Listed below are 8 films with (001) faces that contain oxygen. Their band gap, electron affinity and ionisation energy were calculated in GPAW 26.7.0 with PW91. Before these calculations, all structures were relaxed with PBE.

\begin{tabular}{lrrrrr}
\hline
crystal & crystal structure & film & band gap (eV) & electron affinity (eV) & ionisation energy (eV) \\
\hline
BaWO4(001) & I4\_1/a & 6.5 Å & 4.6 & 2.3 & 6.9 \\
MgHf2O5(001) & Cmcm & 10.5 Å & 3.6 & 2.0 & 5.5 \\
MgO(001) & rock salt & 8.5 Å & 3.5 & 1.8 & 5.3 \\
NaLuO2(001) & I4\_1/amd & 10.1 Å & 2.8 & 1.5 & 4.3 \\
NbInO4(001) & P2/c & 7.8 Å & 2.3 & 4.3 & 6.6 \\
SiO2(001) & rutile & 8.1 Å & 2.2 & 4.5 & 6.7 \\
Ag2CO3(001) & P2\_1/m & 15.0 Å & 0.8 & 5.4 & 6.1 \\
SnO2(001) & Pbcn & 10.6 Å & 0.5 & 6.9 & 7.4 \\
\hline
\end{tabular}

SnO2(001) has the highest ionisation energy (7.4 eV), and NaLuO2(001) has the lowest ionisation energy (4.3 eV). Crystals with a higher ionisation energy mostly have a larger electron affinity. For BaWO4(001) the ionisation energy is higher than for Ag2CO3(001) (6.9 eV, 6.1 eV), but the electron affinity is smaller (2.3 eV, 5.4 eV).